### Crystals that contain magnesium: minimum direct gaps

For 11 crystals that contain magnesium, minimum direct gaps were computed at the LAK level using VASP 6.6.1 and are summarized in the table. Structural relaxation was performed with PBEsol before the property calculations. The mean atomic mass column is obtained from composition alone, not from the calculations.

| crystal | structure | minimum direct gap (eV) | mean atomic mass (u) |
|---|---|---|---|
| MgZnSe2 | P3m1 | 2.703 | 61.91 |
| MgTiO3 | C2/c | 4.053 | 24.03 |
| MgSnAs2 | I-42d | 1.354 | 73.21 |
| MgAlGaO4 | R3m | 3.942 | 26.43 |
| Mg2SeS | R3m | 3.814 | 39.91 |
| MgTe | wurtzite | 3.452 | 75.95 |
| Mg2SiO4 | Imma | 5.720 | 20.10 |
| RbMgCuF4 | P4/mmm | 1.867 | 35.62 |
| MgO | P6_3/mmc | 4.257 | 20.15 |
| Mg3Zn3Se5S | P3m1 | 2.767 | 58.00 |
| MgZn3TeS3 | P3m1 | 1.129 | 55.53 |

The largest minimum direct gap is found for Mg2SiO4, the smallest minimum direct gap for MgZn3TeS3. The data show a general trend of mean atomic mass falling with increasing minimum direct gap. Compared with MgZn3TeS3, MgTe has a larger minimum direct gap (3.452 eV against 1.129 eV), while its mean atomic mass is higher (75.95 u against 55.53 u). Averaged over the 4 crystals that contain oxygen, the minimum direct gap is 4.493 eV. The other crystals average 2.441 eV.

Whether each of these crystals can be made is not addressed by calculations of this kind, and some exist only in computation.